Distance to the site's neighbours, change in volume per atom and maximum gap near the Fermi level of point defects in crystals that contain oxygen

The table below lists the distance to the site's neighbours, change in volume per atom and maximum gap near the Fermi level of 13 point defects in crystals that contain oxygen, all calculated with r2SCAN in VASP.

| crystal | crystal structure | defect | mean distance to neighbours (Å) | change in volume (%) | max. gap near the Fermi level (eV) |
|---|---|---|---|---|---|
| In2O3 | R-3c | 25% Ge | 1.97 | -3.88 | 1.173 |
| MgCr2O4 | spinel | 12.5% Mn | 2.03 | 0.35 | 0.685 |
| MgRh2O4 | spinel | Ir-doped, cell of 28 atoms | 2.08 | 0.57 | 1.219 |
| Y2TaNbO8 | P2 | 6.25% N | 1.92 | 0.79 | 2.199 |
| HfSnO4 | Pmn2_1 | 6.25% N | 2.13 | 0.83 | 1.498 |
| CaZn3O4 | Amm2 | 12.5% N | 2.07 | 1.37 | 1.277 |
| YPO4 | I4_1/amd | As-doped, cell of 36 atoms | 1.68 | 1.81 | 5.431 |
| Zr3HfO8 | P-42m | 16.7% Y | 2.28 | 1.89 | 4.628 |
| Mg3ZnO4 | P3m1 | In-doped, cell of 32 atoms | 2.12 | 2.85 | 2.302 |
| La2O3 | P-3m1 | 5.56% Si | 2.97 | 4.86 | 0.933 |
| Zr3GeO8 | I-42m | P-doped, cell of 24 atoms | 2.52 | 8.35 | 1.032 |
| AlGaO3 | R32 | 16.7% F | 2.19 | 8.99 | 1.966 |
| BaZrO3 | cubic perovskite | 16.7% As | 2.67 | 14.06 | 0.926 |

- There is a tendency for the distance to the site's neighbours and the change in volume per atom to rise together: crystals with a larger distance to the site's neighbours usually have a larger change in volume per atom.
- One exception: Ir-doped MgRh2O4 has a larger distance to the site's neighbours than As-doped YPO4 (2.08 Å against 1.68 Å), while its change in volume per atom is smaller (0.57 % against 1.81 %).
- Compare also MgCr2O4 with 12.5% Mn with Y2TaNbO8 with 6.25% N: with 2.03 Å against 1.92 Å, the distance to the site's neighbours of MgCr2O4 with 12.5% Mn is larger, and still the change in volume per atom of MgCr2O4 with 12.5% Mn is smaller, at 0.35 % against 0.79 % for Y2TaNbO8 with 6.25% N.